### Table of distance to the site's neighbours, substitution energy, density of states near the Fermi level and change in volume per atom for point defects in crystals that contain tantalum

The distance to the site's neighbours, substitution energy, density of states near the Fermi level and change in volume per atom shown here for 10 point defects in crystals that contain tantalum come from PBEsol calculations run in Quantum ESPRESSO 7.5.

```
crystal    crystal structure                      defect  mean distance to neighbours (Å)  substitution energy (eV)  DOS within 0.4 eV of the Fermi level (states/eV per atom)  change in volume (%)
TaInS2                 P-6m2  Br-doped, cell of 36 atoms                             2.61                      0.63                                                       0.33                  1.52
TiTaSi2                 Immm  Hf-doped, cell of 32 atoms                             2.85                      0.34                                                       0.49                  1.20
TaNbSi2C4               P3m1  Ga-doped, cell of 32 atoms                             2.05                      0.80                                                       0.35                  1.09
Ti2TaWN4                P3m1   B-doped, cell of 32 atoms                             2.19                      1.98                                                       0.44                  1.02
Ta3Ru                 P4/mmm  Ag-doped, cell of 32 atoms                             2.79                      2.31                                                       0.62                  0.75
TaNbC2                  P3m1  Zr-doped, cell of 48 atoms                             2.27                     -0.64                                                       0.32                  0.57
Ta2NbC3               I4/mmm   B-doped, cell of 30 atoms                             2.23                      0.08                                                       0.31                  0.52
Ta2W2Mo                  R3m  Ag-doped, cell of 35 atoms                             2.79                      2.52                                                       0.58                  0.41
TaN                    P-62m   O-doped, cell of 36 atoms                             2.16                     -0.47                                                       0.15                  0.13
TaSiC2                P6_3mc   N-doped, cell of 32 atoms                             1.99                     -1.19                                                       0.39                 -0.56
```

At 0.62 states/eV per atom, the density of states near the Fermi level of Ag-doped Ta3Ru is the highest density of states near the Fermi level here. The lowest density of states near the Fermi level is that of O-doped TaN, at 0.15 states/eV per atom. The substitution energy and the density of states near the Fermi level mostly move together, so a higher substitution energy usually means a higher density of states near the Fermi level. B-doped Ta2NbC3 and N-doped TaSiC2 go against the trend. With 0.08 eV against -1.19 eV, B-doped Ta2NbC3 has the higher substitution energy, yet its density of states near the Fermi level of 0.31 states/eV per atom is lower than the 0.39 states/eV per atom of N-doped TaSiC2. A further case is Ga-doped TaNbSi2C4 compared with Hf-doped TiTaSi2. With 0.80 eV against 0.34 eV, the substitution energy of Ga-doped TaNbSi2C4 is higher, yet its density of states near the Fermi level is lower: 0.35 states/eV per atom for Ga-doped TaNbSi2C4 and 0.49 states/eV per atom for Hf-doped TiTaSi2. The defects are neutral, and their energies are for atoms exchanged with the pure elements.